# Crystals with the cubic Laves structure: Poisson's ratio and lattice parameter a

This section looks at 7 crystals with the cubic Laves structure. For each of them, the Poisson's ratio and lattice parameter a were calculated with SevenNet-0, using SevenNet 0.13.0.

```
crystal	Poisson's ratio	a (Å)
ZrFe2	0.3369	7.050
KSn2	0.3417	9.220
GdCd2	0.3546	8.412
KP2	0.3639	7.716
LaAl2	0.3952	8.144
MgZn2	0.4104	7.397
ZrV2	0.4917	7.360
```

Knowing the lattice parameter a of a crystal here does not say much about its Poisson's ratio. The Poisson's ratio ranges from 0.3369 for ZrFe2 up to 0.4917 for ZrV2.